The following table gives the calculated formation energy, density and volume per atom of 9 crystals that contain bismuth. The calculations were carried out with LDA in VASP. The mean atomic mass is included for comparison. It is obtained from the formula rather than from the calculations.

| crystal | structure | mean atomic mass (u) | formation energy (eV/atom) | density (g/cm³) | volume per atom (Å³) |
|---|---|---|---|---|---|
| K2TaBiO6 | P4/mmm | 56.4 | −2.221 | 6.985 | 13.41 |
| TaSn2BiO6 | Fm-3m | 72.3 | −1.791 | 8.041 | 14.94 |
| Ag2SnBiAsS6 | P312 | 73.7 | −0.257 | 5.949 | 20.57 |
| ZrPbBi2O6 | R3 | 81.2 | −2.106 | 8.947 | 15.08 |
| Li2AgBi | Heusler | 82.7 | −0.384 | 7.996 | 17.17 |
| YBiTeO2 | I4mm | 91.5 | −2.203 | 8.121 | 18.71 |
| BiSbSe3 | R3m | 113.5 | −0.307 | 7.156 | 26.35 |
| GeBi2Te2Se2 | Imm2 | 129.1 | −0.115 | 7.301 | 29.36 |
| TaGaCd2Bi4 | Pmm2 | 163.9 | 0.469 | 8.160 | 33.36 |

The formation energy and the volume per atom are broadly related in the same sense, a higher formation energy usually going with a larger volume per atom. Comparison of TaSn2BiO6 with YBiTeO2 shows a departure from this pattern. The formation energy of TaSn2BiO6 is higher (−1.791 eV/atom compared with −2.203 eV/atom), whereas its volume per atom is smaller (14.94 Å³ compared with 18.71 Å³). The mean formation energy is −2.080 eV/atom among the 4 crystals that contain oxygen and −0.119 eV/atom among the remaining ones.